What follows is a table of 12 crystals that contain lead with their density of states near the Fermi level and volume per atom, each value calculated with PBE in Quantum ESPRESSO 7.5.

| crystal | DOS within 0.2 eV of the Fermi level (states/eV per atom) | volume per atom (Å³) |
|---|---|---|
| Au2PbSbP (Amm2) | 0.39 | 26.607 |
| Cu2PbP2Cl2 (Fmm2) | 0.33 | 23.495 |
| GeSnPb2 (P3m1) | 0.41 | 36.589 |
| AgPb (CsCl type) | 0.37 | 24.549 |
| PbSb (P4/mmm) | 0.65 | 32.157 |
| Mg2Pb (antifluorite) | 0.11 | 27.592 |
| LaAl2Pb2 (P-3m1) | 0.48 | 28.972 |
| Ge3Pb3C2 (R3m) | 0.26 | 22.203 |
| ZrPbH3 (Cmcm) | 0.20 | 13.036 |
| Cd3Pb (R-3m) | 0.38 | 25.549 |
| Sr2Pb3 (P4/mbm) | 0.58 | 35.719 |
| BaCu2PbO4 (Amm2) | 0.19 | 16.145 |

PbSb comes out with the highest density of states near the Fermi level in the table (0.65 states/eV per atom), and Mg2Pb with the lowest density of states near the Fermi level (0.11 states/eV per atom). The density of states near the Fermi level and the volume per atom broadly go together here, so that a higher density of states near the Fermi level usually comes with a larger volume per atom. Not every pair fits, though. Cu2PbP2Cl2 has a density of states near the Fermi level of 0.33 states/eV per atom and Mg2Pb one of 0.11 states/eV per atom, so Cu2PbP2Cl2 is the one with the higher density of states near the Fermi level, and still its volume per atom of 23.495 Å³ is smaller than the 27.592 Å³ of Mg2Pb.